For 8 films with (110) faces that contain copper, the table gives the density of states near the Fermi level and surface energy, as calculated with PBE in VASP 6.6.1.

```
crystal         crystal structure   film  DOS within 0.2 eV of the Fermi level (states/eV per atom)  surface energy (J/m²)
Al5Ni2Cu3(110)             P4/mmm  6.2 Å                                                        0.4                   1.17
Li2CuGe(110)                F-43m  8.5 Å                                                        0.4                   0.87
MnAl2Cu(110)               P4/mmm  6.0 Å                                                        0.5                   1.49
TiNiCu(110)                  I4mm  6.6 Å                                                        0.8                   1.72
AlCoCu(110)          half-Heusler  7.8 Å                                                        0.8                   0.92
CuAuPtRu(110)                Pmm2  6.7 Å                                                        1.2                   1.42
Fe2CoCu(110)                 Pmmm  6.2 Å                                                        1.2                   1.98
CoNiCuIr(110)                Pmm2  4.2 Å                                                        1.3                   1.86
```

Density of states near the Fermi level and surface energy mostly rise together: a higher density of states near the Fermi level usually means a higher surface energy. This does not hold for CuAuPtRu(110) and TiNiCu(110). The density of states near the Fermi level of CuAuPtRu(110), 1.2 states/eV per atom, exceeds the 0.8 states/eV per atom of TiNiCu(110), but the surface energy of CuAuPtRu(110) is lower: 1.42 J/m² against 1.72 J/m². Of the crystals, 3 contain cobalt. Their mean density of states near the Fermi level is 1.1 states/eV per atom, against 0.7 states/eV per atom for the others.